## Table of minimum direct gap and refractive index for crystals that contain silicon

Unnamed-code calculations with r2SCAN+D3(BJ) gave the minimum direct gap and refractive index of the 8 crystals that contain silicon tabulated below. Geometries come from a prior relaxation with r2SCAN.

| crystal | structure | minimum direct gap (eV) | long-wavelength refractive index |
|---|---|---|---|
| Si3N4 | P6_3/m | 5.20 | 2.00 |
| SiC | R3m | 3.62 | 2.57 |
| LiGaSiSe4 | I-4 | 3.22 | 2.33 |
| GaAgSiSe4 | I-4 | 2.35 | 2.56 |
| GaCuSiSe4 | I-4 | 1.88 | 2.73 |
| Cu2SiS3 | Cmc2_1 | 1.76 | 2.80 |
| MgSiP2 | I-42d | 1.62 | 2.78 |
| GaAuSiSe4 | I-4 | 1.58 | 2.81 |

Crystals with a larger minimum direct gap mostly have a lower refractive index. SiC and LiGaSiSe4 run against the tendency. SiC has the larger minimum direct gap, 3.62 eV against 3.22 eV, yet the higher refractive index, 2.57 against 2.33. The refractive index shows no steady trend down the group: GaCuSiSe4 2.73, GaAgSiSe4 2.56, GaAuSiSe4 2.81. The refractive index ranges from 2.00 for Si3N4 to 2.81 for GaAuSiSe4.